The density of states near the Fermi level, density and volume per atom of crystals that contain aluminium

None of the values in this table are measured. The density of states near the Fermi level, density and volume per atom of these 8 crystals that contain aluminium come from vdW-DF calculations carried out in SIESTA 5.4.2. The mean atomic mass follows from the formula of each crystal and was not calculated.

| crystal | mean atomic mass (u) | DOS within 0.2 eV of the Fermi level (states/eV per atom) | density (g/cm³) | volume per atom (Å³) |
|---|---|---|---|---|
| TaAl (P4/mmm) | 104 | 0.37 | 10.0 | 17.27 |
| TiNbAl2Ru4 (P4/mmm) | 75 | 0.66 | 8.3 | 14.99 |
| TaAl3 (I4/mmm) | 65 | 0.16 | 6.6 | 16.37 |
| TaAl3Ni2 (P4/mmm) | 63 | 0.41 | 7.4 | 14.10 |
| Al2CuAg (Cm) | 56 | 0.33 | 5.7 | 16.32 |
| NbAl3Ni2 (P4/mmm) | 49 | 0.43 | 5.7 | 14.16 |
| AlCu (R-3m) | 45 | 0.33 | 5.2 | 14.58 |
| VAlO3 (cubic perovskite) | 25 | 0.59 | 4.3 | 9.82 |

The volume per atom runs from 9.82 Å³ for VAlO3 up to 17.27 Å³ for TaAl. On the whole, volume per atom and mean atomic mass move in the same direction here. Crystals with a larger volume per atom mostly show a higher mean atomic mass. AlCu and TaAl3Ni2 run against this: AlCu has the larger volume per atom (14.58 Å³ against 14.10 Å³), yet its mean atomic mass is lower (45 u against 63 u). The mean volume per atom is 15.91 Å³ for the 3 crystals that contain tantalum and 13.97 Å³ for all the others.